## Crystals that contain oxygen: maximum zone-centre phonon frequency without LO shift and minimum optical phonon frequency from calculations

For 11 crystals that contain oxygen we calculated the maximum zone-centre phonon frequency without LO shift and minimum optical phonon frequency with r2SCAN in the unnamed code, and the table collects the results.

| crystal | max. phonon at Γ, no LO shift (cm⁻¹) | min. optical phonon at Γ (cm⁻¹) |
|---|---|---|
| YNbCd2O6 (Fm-3m) | 901 | −308 |
| HfTi3O8 (P-42m) | 795 | −169 |
| GaAgO2 (P6_3/mmc) | 699 | 33 |
| NbIn2SbO8 (Cm) | 897 | 58 |
| MgO (R-3m) | 711 | 59 |
| BaMgSO (Cmcm) | 671 | 62 |
| SrTi2PbO6 (Pmm2) | 723 | 68 |
| BiPO4 (I4_1/amd) | 1019 | 78 |
| MgO (R3m) | 673 | 107 |
| Ga2O3 (R3m) | 720 | 130 |
| MgSiO3 (Cmcm) | 828 | 207 |

Sorting by minimum optical phonon frequency tells you little about the maximum zone-centre phonon frequency without LO shift. The two don't follow each other in any obvious way in this set.

One thing to watch for in this table: a negative frequency is how the code reports an imaginary one. If you see it, the structure isn't stable in this form.